Using GPAW with PBE, we computed the band gaps of 10 crystals that contain tin. The table gives the values. All calculations started from structures that had been relaxed with r2SCAN. The mean atomic mass was not a result of the calculations. It follows from the formula.

| crystal | structure | mean atomic mass (u) | band gap (eV) |
|---|---|---|---|
| PtSn4 | Ccce | 133.98 | 0.000 |
| CuAgAuSn | P3m1 | 121.77 | 0.000 |
| Pd2GeSn | Pmn2_1 | 101.05 | 0.000 |
| GeSnC | P3m1 | 67.78 | 0.000 |
| HfGeSn4N8 | Pm | 59.86 | 0.576 |
| Si5GeSn2 | Pm | 56.31 | 0.000 |
| Hf2SiSnO8 | I-4m2 | 52.65 | 3.553 |
| Si4GeSn | C222_1 | 50.61 | 0.426 |
| NaLaSn2O6 | Fm-3m | 49.53 | 1.787 |
| Nb2SnO6 | P-3m1 | 44.50 | 1.173 |

As a tendency, a higher mean atomic mass went with a smaller band gap in this table. An exception to this was found in Hf2SiSnO8 compared with Nb2SnO6: 52.65 u against 44.50 u for the mean atomic mass, which is higher for Hf2SiSnO8, but 3.553 eV against 1.173 eV for the band gap, which is larger for Hf2SiSnO8. For the 3 crystals that contain oxygen, the mean band gap came to 2.171 eV, compared with 0.143 eV for the others.